The values of mean nearest-neighbour distance and density in the table come from PBE calculations in VASP on 10 crystals of space group Pmmn.

| crystal | mean nearest-neighbour distance (Å) | density (g/cm³) |
|---|---|---|
| Sn | 3.285 | 7.1 |
| ZrHfSi2 | 2.717 | 7.5 |
| CdZnS2 | 2.571 | 5.4 |
| HfPd4Si | 2.555 | 11.1 |
| Y4AlInN6 | 2.329 | 5.9 |
| ScInN2 | 2.264 | 6.3 |
| ScGaN2 | 2.154 | 5.5 |
| ScAlN2 | 2.088 | 4.1 |
| CaTi2O5 | 1.892 | 3.3 |
| ScBN2 | 1.660 | 3.6 |

The mean nearest-neighbour distance ranges from 1.660 Å for ScBN2 to 3.285 Å for Sn. A larger mean nearest-neighbour distance tends to go with a higher density in this set.

One exception involves CdZnS2 and ScInN2. The mean nearest-neighbour distance of CdZnS2 is larger (2.571 Å against 2.264 Å), but its density is lower (5.4 g/cm³ against 6.3 g/cm³). Despite a similar mean nearest-neighbour distance, 2.571 Å for CdZnS2 and 2.555 Å for HfPd4Si, the two differ clearly in the density: 5.4 g/cm³ against 11.1 g/cm³. Going down the group in ScBN2 1.660 Å, ScAlN2 2.088 Å, ScGaN2 2.154 Å, ScInN2 2.264 Å, the mean nearest-neighbour distance increases every time.